Table of volume per atom and minimum direct gap for crystals of space group R3m

Listed here are 11 crystals of space group R3m together with their volume per atom and minimum direct gap, as calculated in VASP 6.6.1 at the r2SCAN level.

| crystal | volume per atom (Å³) | minimum direct gap (eV) |
|---|---|---|
| Al3Ga2Sb5 | 29.27 | 0.889 |
| AlCuS2 | 18.48 | 0.237 |
| Al3InSb2P2 | 26.11 | 0.865 |
| K2HN | 20.52 | 1.333 |
| Al2B3N5 | 7.69 | 4.413 |
| Ga2O3 | 10.26 | 2.623 |
| MgZn4S5 | 20.14 | 2.830 |
| Y2CdP2Br2 | 29.44 | 0.836 |
| Al4GaAsP4 | 20.89 | 2.269 |
| LiNO3 | 10.96 | 2.998 |
| BiP | 26.13 | 0.466 |

The minimum direct gap ranges from 0.237 eV for AlCuS2 to 4.413 eV for Al2B3N5. Where the minimum direct gap is larger, the volume per atom is usually smaller, although the relation is not strict. Al3Ga2Sb5 and AlCuS2 run against this trend. The minimum direct gap of Al3Ga2Sb5 is larger (0.889 eV versus 0.237 eV), while its volume per atom is larger (29.27 Å³ versus 18.48 Å³). Among the 3 crystals that contain nitrogen, the minimum direct gap averages 2.915 eV. Among the remaining crystals it averages 1.377 eV.